The table lists 9 films that contain sulfur with their ionisation energy, electron affinity, mean nearest-neighbour distance and band gap, calculated with PBEsol in VASP.

```
crystal         crystal structure    film  ionisation energy (eV)  electron affinity (eV)  mean nearest-neighbour distance (Å)  band gap (eV)
AlAuS3(010)                    Cc  16.9 Å                   6.025                    5.59                               2.2869          0.431
SnSO(001)                   P2_13  11.5 Å                   6.253                    5.25                               2.1673          1.008
ZnHgSeS(11-20)                R3m   6.0 Å                   5.676                    4.30                               2.3794          1.377
Cd5TeS4(11-20)                R3m   8.4 Å                   5.661                    4.25                               2.5058          1.415
Zn3HgS4(11-20)               P3m1   7.7 Å                   5.962                    4.08                               2.2957          1.885
PbSnS2(010)                  Amm2  10.3 Å                   4.821                    3.98                               2.5860          0.837
K3SbS4(001)                 I-43m  19.2 Å                   5.800                    3.71                               2.6484          2.093
MgCdS2(11-20)                 R3m   4.1 Å                   6.396                    3.62                               2.3906          2.776
CdPbSeS(11-20)                R3m   6.1 Å                   5.191                    3.19                               2.6020          2.000
```

The largest mean nearest-neighbour distance belongs to K3SbS4(001), at 2.6484 Å. The smallest belongs to SnSO(001), at 2.1673 Å. Comparing any two crystals, the one with the larger mean nearest-neighbour distance usually has the smaller electron affinity. The tendency does not hold for PbSnS2(010) and MgCdS2(11-20). Although PbSnS2(010) has the larger mean nearest-neighbour distance, 2.5860 Å compared with 2.3906 Å, its electron affinity of 3.98 eV is larger than the 3.62 eV of MgCdS2(11-20).